Single layers: electron affinity, band gap and ionisation energy

Here are 19 single layers. For each I give the electron affinity, band gap and ionisation energy as I calculated them at the r2SCAN+rVV10 level with VASP. I should mention that the geometries were relaxed beforehand with PBE+D3(BJ).

| crystal | electron affinity (eV) | band gap (eV) | ionisation energy (eV) |
|---|---|---|---|
| CdCl2 | 3.8 | 4.61 | 8.37 |
| AlCl3 | 2.0 | 6.26 | 8.28 |
| SbBrO | 5.0 | 2.05 | 7.01 |
| ZrSnS4 | 6.3 | 0.57 | 6.87 |
| GeSnS4 | 5.6 | 1.23 | 6.80 |
| CdI2 | 3.8 | 2.85 | 6.61 |
| ZrBrN | 4.7 | 1.93 | 6.61 |
| Ta2Se5 | 5.4 | 1.05 | 6.42 |
| SnPbI6 | 5.4 | 0.97 | 6.41 |
| SnSe2 | 5.3 | 1.03 | 6.29 |
| GaSe | 3.6 | 2.51 | 6.15 |
| AlHO2 | 1.0 | 5.01 | 6.02 |
| ZrHf3Se8 | 5.1 | 0.77 | 5.83 |
| Pt2SnSe6 | 4.5 | 1.21 | 5.74 |
| GaTe | 3.8 | 1.81 | 5.58 |
| TiIrBr6 | 4.8 | 0.63 | 5.39 |
| Hf2TeSe3 | 5.1 | 0.24 | 5.31 |
| WSe2 | 3.5 | 1.78 | 5.31 |
| MgSn2O3 | 2.5 | 2.64 | 5.16 |

Of all the crystals here, ZrSnS4 has the largest electron affinity, 6.3 eV, and AlHO2 the smallest electron affinity, 1.0 eV. There is a loose tendency for crystals with a larger electron affinity to have a smaller band gap. An exception I noticed is GeSnS4: its electron affinity of 5.6 eV is above the 4.8 eV of TiIrBr6, but its band gap, 1.23 eV, is larger than the 0.63 eV I get for TiIrBr6.